Calculations with PET-MAD-S 1.6 in UPET gave the change in volume per atom and distance to the site's neighbours of 10 point defects in crystals that contain ruthenium. The table shows the results.

```
crystal    crystal structure                                                                defect  change in volume (%)  mean distance to neighbours (Å)
Ti2Al3Ru3              P-4m2                                            Pt-doped, cell of 32 atoms                  0.32                           2.8035
IrRu5                  P-6m2                                                                20% Ag                  4.27                           2.8028
NbRu3             Cu3Au type                                                                25% Zr                  1.27                           2.7967
AlRu                  P4/mmm                       12.5% Ga, +3% biaxial strain in the (001) plane                  0.04                           2.7821
RuRe                    P3m1                                                              6.67% Pt                  0.33                           2.7227
Ru                       hcp                    2.78% Cu, +1.6% biaxial strain in the (0001) plane                 −0.13                           2.6983
PtRu5                  P-6m2  Co-doped, +1.5% biaxial strain in the (0001) plane, cell of 24 atoms                 −0.54                           2.6938
HfRuP                  P-62m                                            As-doped, cell of 27 atoms                  0.79                           2.6717
NiRu                    R-3m                    6.25% Pt, −0.8% biaxial strain in the (0001) plane                  0.93                           2.6081
RuWO5                   Amm2                                                                 10% F                  1.49                           2.1375
```

The change in volume per atom and the distance to the site's neighbours appear unrelated in this table. Pt-doped Ti2Al3Ru3 has the largest distance to the site's neighbours in the table, 2.8035 Å. RuWO5 with 10% F has the smallest, 2.1375 Å.